**Calculated lattice parameter a, density and density of states near the Fermi level of crystals of space group P-62m that contain silicon**

This table covers 19 crystals of space group P-62m that contain silicon. The lattice parameter a, density and density of states near the Fermi level shown for each were calculated with r2SCAN, with the unnamed plane-wave code as the code.

```
crystal       a (Å)  density (g/cm³)  DOS within 0.2 eV of the Fermi level (states/eV per atom)
Ni2Si        6.3599              7.5                                                      0.312
TaPdSi       6.3965             11.7                                                      0.765
PdPtSi       6.4041             12.7                                                      0.175
TiPdSi       6.4106              6.8                                                      0.515
NbPdSi       6.4216              8.3                                                      0.815
HfOsSi       6.6015             14.1                                                      0.406
ZrPdSi       6.6396              7.6                                                      0.406
ZrRuSi       6.6796              7.7                                                      0.426
TiTaSi       6.7671              9.1                                                      0.764
Ti6Si2B      6.7735              4.5                                                      0.573
Ti3Nb3SiGe2  6.8389              6.8                                                      0.712
Cu2Si        6.8897              7.1                                                      0.209
TaMoSi       6.9130             11.1                                                      0.322
HfReSi       6.9344             13.9                                                      0.244
Mo6Si2Ge     6.9687              8.8                                                      0.523
ZrTiSi       7.0263              5.3                                                      0.580
HfMoSi       7.0322             10.2                                                      0.992
YAgSi        7.0383              6.2                                                      0.127
Ta6Si2Ge     7.0866             13.6                                                      0.825
```

Looking at the lattice parameter a, Ta6Si2Ge comes out on top with 7.0866 Å, and Ni2Si comes last with 6.3599 Å. For this set of crystals, knowing the density of states near the Fermi level tells us little about the lattice parameter a. The 5 crystals that contain palladium have a mean lattice parameter a of 6.4545 Å, compared with 6.8507 Å for the others.